Defect formation energy and maximum shift of a host atom in a set of point defects in crystals that contain lead

The table lists 12 point defects in crystals that contain lead. For each, it gives the defect formation energy and maximum shift of a host atom. All values were calculated with r2SCAN+rVV10 in the unnamed plane-wave code.

```
crystal,crystal structure,defect,defect formation energy (eV),max. shift of a host atom (Å)
BaTi2PbO6,Imm2,"Ti vacancy, cell of 29 atoms",13.680,0.84
CaHf2PbO6,Imm2,"O vacancy (site 1 of 3), cell of 39 atoms",6.546,0.32
HfTiPb2O6,P4mm,"O vacancy (next to 1 Hf), cell of 29 atoms",5.721,0.49
ZrTiPb2O6,P4mm,"O vacancy (next to 1 Zr), cell of 29 atoms",5.589,0.52
CaTi2PbO6,P4mm,"Pb-on-Ca antisite, cell of 40 atoms",4.212,0.15
PbBr2,P3m1,"Br vacancy (site 2 of 6), cell of 35 atoms",3.120,0.40
PbSnS2,Amm2,"Sn-on-S antisite (5-fold site), cell of 24 atoms",2.876,0.17
SnPb5Te4S2,Pm,"Pb-on-Te antisite (site 3 of 4), cell of 24 atoms",2.478,0.10
SnPbTeS,R3m,"Te vacancy, cell of 27 atoms",2.142,0.66
Pd3Pb2As,R-3m,"Pb-on-Pd antisite, cell of 24 atoms",1.625,0.23
CdPbPF,P4/nmm,"Pb-on-P antisite, cell of 32 atoms",1.319,0.13
Ba2ScPbO6,Fm-3m,"C interstitial, cell of 31 atoms",-2.942,0.98
```

There is no clear trend between the defect formation energy and the maximum shift of a host atom. High and low values are mixed.